### Formation energy and band gap in crystals that contain oxygen

The values in the following table are the formation energy and band gap of 9 crystals that contain oxygen. I obtained them from PBE+D3(BJ) calculations carried out in VASP. Of the quantities listed, only the mean atomic mass is not a calculated value, because it is given by the formula.

| crystal | structure | mean atomic mass (u) | formation energy (eV/atom) | band gap (eV) |
|---|---|---|---|---|
| YScO3 | P3m1 | 36.37 | -3.57 | 3.649 |
| BeSO4 | F-43m | 17.51 | -1.81 | 6.140 |
| CdCu2SnO4 | C2 | 52.78 | -0.68 | 0.000 |
| HfIn2CdO4 | P-3m1 | 73.07 | -1.65 | 0.000 |
| LiPH2O2 | C2/m | 11.99 | -1.41 | 5.204 |
| NiO2 | I4/m | 30.23 | -0.65 | 0.391 |
| VO2 | CdI2 type | 27.65 | -2.18 | 0.000 |
| ZnIn2SiO6 | P-6m2 | 41.91 | -1.72 | 0.000 |
| MgBe3O4 | I-42m | 14.42 | -2.68 | 5.880 |

Where one crystal has a higher mean atomic mass than another, its band gap is usually smaller. The tendency does not hold for YScO3 and VO2: with 36.37 u the mean atomic mass of YScO3 is higher than the 27.65 u of VO2, while the band gap of YScO3, 3.649 eV, is larger than that of VO2, 0.000 eV.

Not all of these crystals need be possible to make, and calculations of this kind cannot settle the question. Some exist only on paper.